### Mean nearest-neighbour distance, median optical transition energy and density of crystals that contain calcium

Listed here are 6 crystals that contain calcium with their mean nearest-neighbour distance, median optical transition energy and density, calculated with TM in VASP 6.6.1.

```
crystal       structure  mean nearest-neighbour distance (Å)  median optical transition energy (eV)  density (g/cm³)
Ca2ZrTiO6        P4/mmm                                 2.12                                  6.503              4.1
CaH2           fluorite                                 2.33                                  6.235              1.8
Ca4H7F            P-43m                                 2.34                                  6.523              2.0
CaHF       half-Heusler                                 2.35                                  8.804              2.5
Ca4H3F5           P-43m                                 2.35                                  9.470              2.7
CaF2           fluorite                                 2.36                                 12.277              3.2
```

The mean nearest-neighbour distance and the median optical transition energy tend to rise together. CaH2 and Ca2ZrTiO6 go against this tendency. The mean nearest-neighbour distance of CaH2 is larger (2.33 Å against 2.12 Å), yet its median optical transition energy is lower (6.235 eV against 6.503 eV). The median optical transition energy ranges from 6.235 eV for CaH2 to 12.277 eV for CaF2.